## Calculated distance to the site's neighbours and change in volume per atom for point defects in crystals that contain antimony

Here you will find 9 point defects in crystals that contain antimony, each with its distance to the site's neighbours and change in volume per atom as calculated in VASP at the r2SCAN level.

```
crystal,crystal structure,defect,mean distance to neighbours (Å),change in volume (%)
In4SbAs2P,R3m,"Te-doped, cell of 32 atoms",2.90,1.047
AlGa3Sb4,Amm2,16.7% Pb,2.90,5.259
In6SbAs2P3,P31m,5.56% Pb,2.77,1.388
AlGa4Sb5,Imm2,12.5% Ge,2.72,1.383
Al5GaSb6,Cm,6.67% Si,2.66,-0.013
ScNiSb,half-Heusler,25% Hf,2.59,-0.293
Al2SbAs,P3m1,16.7% Zn,2.51,-0.546
CdSb2O6,P-31m,"As-doped, cell of 27 atoms",1.85,-2.265
Na3SbO4,P-43n,"P-doped, cell of 32 atoms",1.56,-3.376
```

Looking at the change in volume per atom, P-doped Na3SbO4 is at the low end of the table with −3.376 % and AlGa3Sb4 with 16.7% Pb at the high end with 5.259 %. A larger change in volume per atom tends to come with a larger distance to the site's neighbours in this table. In6SbAs2P3 with 5.56% Pb does not fit this tendency. Its change in volume per atom is larger than that of Te-doped In4SbAs2P (1.388 % against 1.047 %), yet its distance to the site's neighbours is smaller (2.77 Å against 2.90 Å). Averaged over the 3 crystals that contain gallium, the change in volume per atom is 2.210 %. For the rest it is −0.674 %.